**Computed lattice parameter c, density of states near the Fermi level and volume per atom of selected crystals with the rutile structure**

Calculated values of lattice parameter c, density of states near the Fermi level and volume per atom for 13 crystals with the rutile structure follow. Method: LDA. Program: VASP 6.6.1. Unlike the other columns, the mean atomic mass follows directly from the formula.

| crystal | mean atomic mass (u) | c (Å) | DOS within 0.2 eV of the Fermi level (states/eV per atom) | volume per atom (Å³) |
|---|---|---|---|---|
| CuH2 | 22 | 2.39 | 0.16 | 6.98 |
| SiSe2 | 62 | 3.59 | 0.24 | 20.55 |
| RuS2 | 55 | 3.62 | 0.37 | 16.64 |
| TaO2 | 71 | 2.85 | 0.39 | 11.49 |
| Hf2N | 124 | 3.20 | 0.42 | 14.72 |
| IrO2 | 75 | 3.15 | 0.46 | 10.42 |
| RuSe2 | 86 | 3.81 | 0.47 | 19.49 |
| Ti2N | 37 | 2.98 | 0.47 | 11.80 |
| OsO2 | 74 | 3.18 | 0.48 | 10.47 |
| RhO2 | 45 | 3.06 | 0.56 | 10.00 |
| VO2 | 28 | 2.72 | 0.78 | 9.33 |
| IrS2 | 85 | 3.68 | 0.92 | 17.12 |
| IrSe2 | 117 | 3.89 | 1.08 | 20.20 |

The largest volume per atom belongs to SiSe2, at 20.55 Å³. The smallest volume per atom belongs to CuH2, at 6.98 Å³. Where the volume per atom is larger, the lattice parameter c is usually larger too. SiSe2 has a larger volume per atom than RuSe2 (20.55 Å³ against 19.49 Å³). Its lattice parameter c is nevertheless smaller: 3.59 Å against 3.81 Å. The 3 crystals that contain selenium have a mean volume per atom of 20.08 Å³, the others one of 11.90 Å³.